# Table of density, maximum atomic spin moment and lattice parameter c for crystals of space group R3

We now look at 7 crystals of space group R3. Their density, maximum atomic spin moment and lattice parameter c, as given below, come from rev-vdW-DF2 calculations carried out in VASP.

| crystal | density (g/cm³) | max. spin moment of an atom (μB) | c (Å) |
|---|---|---|---|
| NiSnCl6 | 3.416 | 1.420 | 17.375 |
| LiAuMoCl6 | 4.219 | 1.655 | 17.260 |
| CrNiCl6 | 3.186 | 2.698 | 16.886 |
| CrNiBr3Cl3 | 4.080 | 2.753 | 17.425 |
| Cr2Cl3F3 | 3.191 | 2.838 | 15.366 |
| MnCrCl6 | 3.017 | 3.591 | 17.143 |
| TiMnI6 | 5.159 | 4.193 | 19.673 |

The highest density in the table belongs to TiMnI6 (5.159 g/cm³). The lowest density belongs to MnCrCl6 (3.017 g/cm³). There is a general tendency for the density to be higher in crystals whose lattice parameter c is larger. Not every pair follows this. Although MnCrCl6 has a larger lattice parameter c than Cr2Cl3F3 (17.143 Å against 15.366 Å), its density is lower (3.017 g/cm³ against 3.191 g/cm³).